Computed densities of states near the Fermi level of crystals of space group Cm

For this part of the report, 14 crystals of space group Cm were calculated with PBEsol in GPAW, and their densities of states near the Fermi level are given in the table. The mean atomic mass followed from the formula and was therefore not one of the calculated results.

<table>
<tr><th>crystal</th><th>mean atomic mass (u)</th><th>DOS within 0.2 eV of the Fermi level (states/eV per atom)</th></tr>
<tr><td>PtGe4Te3Se2</td><td>102.6</td><td>0.58</td></tr>
<tr><td>CoH2O2</td><td>18.6</td><td>0.49</td></tr>
<tr><td>TaW2Mo2</td><td>148.1</td><td>0.42</td></tr>
<tr><td>CdGe2SnSb4</td><td>107.9</td><td>0.40</td></tr>
<tr><td>Nb3WC2</td><td>81.1</td><td>0.39</td></tr>
<tr><td>Hf2Al3Cu</td><td>83.6</td><td>0.37</td></tr>
<tr><td>Au4Pb2SbP3</td><td>141.7</td><td>0.35</td></tr>
<tr><td>IrTeS</td><td>117.3</td><td>0.25</td></tr>
<tr><td>Ca2Sn2Te3Se3</td><td>93.7</td><td>0.20</td></tr>
<tr><td>Sr2Sn2Te3Se3</td><td>103.2</td><td>0.19</td></tr>
<tr><td>Si3Ge3SnC</td><td>54.1</td><td>0.18</td></tr>
<tr><td>Ba2Sn2Te3Se3</td><td>113.2</td><td>0.18</td></tr>
<tr><td>Zr2Hf3C4N</td><td>78.0</td><td>0.17</td></tr>
<tr><td>Si4Ge3SnC2</td><td>47.3</td><td>0.07</td></tr>
</table>

Sorting the crystals by mean atomic mass did not bring them into any recognisable order of density of states near the Fermi level. For the 6 crystals that contain tin, the mean density of states near the Fermi level came to 0.20 states/eV per atom, compared with 0.38 states/eV per atom for all the others. PtGe4Te3Se2 (102.6 u) and Sr2Sn2Te3Se3 (103.2 u) were nearly matched in mean atomic mass, but not in density of states near the Fermi level, where PtGe4Te3Se2 had 0.58 states/eV per atom and Sr2Sn2Te3Se3 had 0.19 states/eV per atom. Whether each of these crystals can be made was not shown by these calculations, and a few of them exist only on paper.